The table holds 11 selenium vacancies in crystals that contain selenium. It lists their gap between filled and empty levels and defect formation energy. Quantum ESPRESSO 7.5 was used to compute these with PBE+D3(BJ).

```json
[
  {"crystal": "GaInTeSe", "crystal structure": "P3m1", "defect": "Se vacancy (next to 3 Ga), cell of 31 atoms", "gap between filled and empty levels (eV)": 0.091, "defect formation energy (eV)": 2.645},
  {"crystal": "Bi4Se3", "crystal structure": "R-3m", "defect": "Se vacancy (6-fold site), cell of 27 atoms", "gap between filled and empty levels (eV)": 0.044, "defect formation energy (eV)": 2.208},
  {"crystal": "GaIn3Se4", "crystal structure": "P3m1", "defect": "Se vacancy (site 1 of 4), cell of 31 atoms", "gap between filled and empty levels (eV)": 0.409, "defect formation energy (eV)": 2.187},
  {"crystal": "ZnSnTeSe", "crystal structure": "R3m", "defect": "Se vacancy, cell of 27 atoms", "gap between filled and empty levels (eV)": 0.110, "defect formation energy (eV)": 2.124},
  {"crystal": "Bi2Sb2Te3Se3", "crystal structure": "Pm", "defect": "Se vacancy (next to 2 Bi and 4 Sb), cell of 29 atoms", "gap between filled and empty levels (eV)": 0.356, "defect formation energy (eV)": 1.929},
  {"crystal": "Ga2In2TeSe3", "crystal structure": "P3m1", "defect": "Se vacancy (site 2 of 3), −3% biaxial strain in the (0001) plane, cell of 31 atoms", "gap between filled and empty levels (eV)": 0.000, "defect formation energy (eV)": 1.882},
  {"crystal": "Sb2Te2Se", "crystal structure": "R3m", "defect": "Se vacancy, cell of 34 atoms", "gap between filled and empty levels (eV)": 0.034, "defect formation energy (eV)": 1.710},
  {"crystal": "InSe", "crystal structure": "P6_3/mmc", "defect": "Se vacancy, +1.5% biaxial strain in the (0001) plane, cell of 31 atoms", "gap between filled and empty levels (eV)": 0.315, "defect formation energy (eV)": 1.524},
  {"crystal": "SnSeS", "crystal structure": "P3m1", "defect": "Se vacancy (site 2 of 3), cell of 35 atoms", "gap between filled and empty levels (eV)": 0.336, "defect formation energy (eV)": 1.373},
  {"crystal": "Sn2Se3S", "crystal structure": "P3m1", "defect": "Se vacancy (site 1 of 3), cell of 23 atoms", "gap between filled and empty levels (eV)": 0.139, "defect formation energy (eV)": 1.339},
  {"crystal": "GeSn3Se8", "crystal structure": "P2/m", "defect": "Se vacancy (site 1 of 4), cell of 23 atoms", "gap between filled and empty levels (eV)": 0.000, "defect formation energy (eV)": 1.277}
]
```

No clear link between the defect formation energy and the gap between filled and empty levels appears in this table. The Se vacancy in Bi4Se3 and the Se vacancy in GaIn3Se4 have nearly the same defect formation energy, 2.208 eV and 2.187 eV. Their gap between filled and empty levels differs clearly, 0.044 eV against 0.409 eV.

Defects are taken as neutral. The reference for exchanged atoms is the pure elements.